Computed formation energy, density and mean nearest-neighbour distance, crystals of 5 elements

The table lists the formation energy, density and mean nearest-neighbour distance of 12 crystals of 5 elements, calculated with MACE-MPA-0 in MACE. The mean atomic mass is not a calculated result. It follows from the chemical formula.

| crystal | formation energy (eV/atom) | mean atomic mass (u) | density (g/cm³) | mean nearest-neighbour distance (Å) |
|---|---|---|---|---|
| Cs4NbBiBr4Cl8 (C2/m) | -1.6295 | 80 | 3.3 | 2.82 |
| Sr2TiTaNi2As4 (C222) | -0.7637 | 82 | 6.5 | 2.66 |
| NaLiTiCu2Se4 (P-42m) | -0.8766 | 58 | 4.0 | 2.50 |
| ZrHfTeSO2 (P2_1) | -2.2957 | 77 | 7.6 | 2.30 |
| BaMgZrHfO6 (Pmmm) | -3.0469 | 53 | 6.1 | 2.24 |
| Ba4Zr2HfTiO12 (I4mm) | -3.3685 | 58 | 6.5 | 2.22 |
| Na3Al2AgB2S8 (C2) | -0.8331 | 32 | 2.7 | 2.18 |
| EuHfTiPbO6 (F-43m) | -2.9866 | 68 | 8.5 | 2.16 |
| SrZrTiPbO6 (P4mm) | -2.9266 | 53 | 6.3 | 2.10 |
| MgSc2In2CdO8 (Pm) | -2.3926 | 42 | 5.0 | 2.07 |
| Y4HfTi2SnO14 (C2/m) | -3.3543 | 44 | 5.8 | 2.07 |
| Sc2GaInSiO8 (Cm) | -2.6258 | 33 | 4.7 | 1.93 |

No crystal in the table exceeds the mean nearest-neighbour distance of Cs4NbBiBr4Cl8, 2.82 Å, and none falls below that of Sc2GaInSiO8, 1.93 Å. Mean nearest-neighbour distance and mean atomic mass mostly change together, with larger mean nearest-neighbour distances going along with higher mean atomic masses. BaMgZrHfO6 and EuHfTiPbO6 go against this. BaMgZrHfO6 has the larger mean nearest-neighbour distance (2.24 Å against 2.16 Å), yet its mean atomic mass, 53 u, is lower than that of EuHfTiPbO6, 68 u. The tendency likewise fails for Na3Al2AgB2S8 and Y4HfTi2SnO14. With 2.18 Å against 2.07 Å, Na3Al2AgB2S8 has the larger mean nearest-neighbour distance, while its mean atomic mass (32 u) is lower than that of Y4HfTi2SnO14 (44 u). Na3Al2AgB2S8 and EuHfTiPbO6 have nearly the same mean nearest-neighbour distance (2.18 Å and 2.16 Å) but clearly different mean atomic masses (32 u and 68 u).

Some of these crystals exist only on paper. Calculations like these cannot tell whether each of them can be made.